A computational survey of density of states near the Fermi level and work function in films that contain copper

The following table summarizes calculated density of states near the Fermi level and work function for 10 films that contain copper. The calculations employed PBEsol as implemented in Quantum ESPRESSO 7.5.

| crystal | crystal structure | film | DOS within 0.2 eV of the Fermi level (states/eV per atom) | work function (eV) |
|---|---|---|---|---|
| AlCu(100) | C2/m | 15.7 Å | 0.2 | 4.05 |
| Cu3Au(111) | Cu3Au type | 8.6 Å | 0.3 | 5.02 |
| SrCu2As2(101) | I4/mmm | 7.7 Å | 0.4 | 4.67 |
| InCu4Ag2Sn(100) | – | 9 Å, In at the surface | 0.4 | 4.65 |
| Al2CuIr(110) | – | 8 Å, Al at the surface | 0.4 | 4.85 |
| MnAl2Cu(110) | P4/mmm | 5.9 Å | 0.6 | 4.72 |
| NiCu2Sn(100) | Pmmn | 4.3 Å | 0.7 | 4.59 |
| Al3CoCu(11-20) | P3m1 | 4.0 Å | 0.8 | 4.55 |
| NiCu2Pt(110) | Pmm2 | 4.2 Å | 1.4 | 5.35 |
| Zr4CuAg(100) | C2/m | 5.7 Å | 2.0 | 3.89 |

The density of states near the Fermi level and the work function do not appear to be correlated in any systematic way for these crystals. Of all entries, NiCu2Pt(110) shows the largest work function, 5.35 eV, whereas the work function of Zr4CuAg(100), 3.89 eV, is the smallest.